## Work function and density of states near the Fermi level of single layers

The work function and density of states near the Fermi level below were calculated for 8 single layers with LDA, using VASP. Structures come from an earlier relaxation with r2SCAN+D3(BJ).

| crystal | work function (eV) | DOS within 0.2 eV of the Fermi level (states/eV per atom) |
|---|---|---|
| NbMoS4 | 6.27 | 0.532 |
| NbS2 | 6.33 | 0.910 |
| TiClO | 5.38 | 0.510 |
| ReWS4 | 4.52 | 0.547 |
| Zr2Te3Se | 5.21 | 0.201 |
| TaMo3Se8 | 5.58 | 0.419 |
| NbW2S6 | 6.02 | 0.343 |
| Nb2PdS6 | 5.86 | 0.179 |

The largest work function belongs to NbS2 at 6.33 eV, the smallest work function to ReWS4 at 4.52 eV. Across these crystals, density of states near the Fermi level and work function do not follow each other in any clear way.